Results for aluminium-doped crystals: change in volume per atom and distance to the site's neighbours

This section turns to 9 aluminium-doped crystals, whose change in volume per atom and distance to the site's neighbours were computed with MACE-MPA-0+D3(BJ) as implemented in MACE and are listed in the table that follows.

| crystal | crystal structure | defect | change in volume (%) | mean distance to neighbours (Å) |
|---|---|---|---|---|
| ZnBeO2 | P3m1 | Al-doped, cell of 36 atoms | −1.384 | 1.77 |
| MgZnO2 | P3m1 | Al-doped, cell of 32 atoms | −0.239 | 1.81 |
| Mn3Zn2O8 | P6_3mc | Al-doped, cell of 26 atoms | −0.966 | 1.82 |
| GaInO3 | R32 | Al-doped, cell of 40 atoms | −0.772 | 1.97 |
| ZnCd7Se8 | P3m1 | Al-doped, cell of 48 atoms | −0.856 | 2.43 |
| GaInS3 | R32 | Al-doped, cell of 30 atoms | −0.512 | 2.43 |
| Ga3SbAsP | Imm2 | Al-doped, cell of 30 atoms | −0.018 | 2.50 |
| BaSi2 | Pnma | Al-doped, cell of 24 atoms | 0.674 | 2.51 |
| MgZnTe2 | R3m | Al-doped, cell of 28 atoms | −1.403 | 2.66 |

The largest change in volume per atom in the table is found for Al-doped BaSi2, namely 0.674 %, and the smallest for Al-doped MgZnTe2, namely −1.403 %. For the crystals considered here, knowing the change in volume per atom says little about the distance to the site's neighbours, as no consistent relation between them can be seen. A close match in change in volume per atom does not guarantee a similar distance to the site's neighbours: Al-doped ZnBeO2 and Al-doped MgZnTe2, with −1.384 % and −1.403 %, have a distance to the site's neighbours of 1.77 Å and 2.66 Å respectively.